Below are calculated density, volume per atom and formation energy for 12 crystals of space group Cm. The method throughout is PET-OMAD-S, and the code is UPET. No calculation is needed for the mean atomic mass: it follows from the chemical formula.

| crystal | mean atomic mass (u) | density (g/cm³) | volume per atom (Å³) | formation energy (eV/atom) |
|---|---|---|---|---|
| Si5SnC6 | 27.60 | 4.091 | 11.2 | -0.02 |
| MgSi2SnN4 | 31.90 | 4.424 | 12.0 | -0.80 |
| YSc2AlN4 | 32.73 | 4.793 | 11.3 | -1.73 |
| ScGa4InN6 | 43.56 | 5.810 | 12.5 | -0.66 |
| Al2Ga3InP6 | 46.98 | 3.704 | 21.1 | -0.41 |
| Mg6Sb3As | 58.60 | 3.967 | 24.5 | -0.43 |
| Si5Ge5PbC | 60.23 | 4.875 | 20.5 | 0.17 |
| Al2SbAs | 62.66 | 4.024 | 25.9 | -0.25 |
| Zr2Hf2CN3 | 74.18 | 10.441 | 11.8 | -1.76 |
| Al3Ga3Sb4As2 | 77.25 | 4.789 | 26.8 | -0.17 |
| MgZn3Hg2Se6 | 91.29 | 6.067 | 25.0 | -0.59 |
| In4SbAs2P | 95.23 | 5.458 | 29.0 | -0.15 |

If you sort by mean atomic mass, you will see the volume per atom climb along with it for most of the crystals, though not for every one. An exception to watch for is Zr2Hf2CN3. Its mean atomic mass of 74.18 u is above the 46.98 u of Al2Ga3InP6, and still its volume per atom (11.8 Å³) is smaller than that of Al2Ga3InP6 (21.1 Å³). Averaged over the 4 crystals that contain nitrogen, the volume per atom is 11.9 Å³, compared with 23.0 Å³ for the remaining ones. The volume per atom ranges from 11.2 Å³ for Si5SnC6 up to 29.0 Å³ for In4SbAs2P.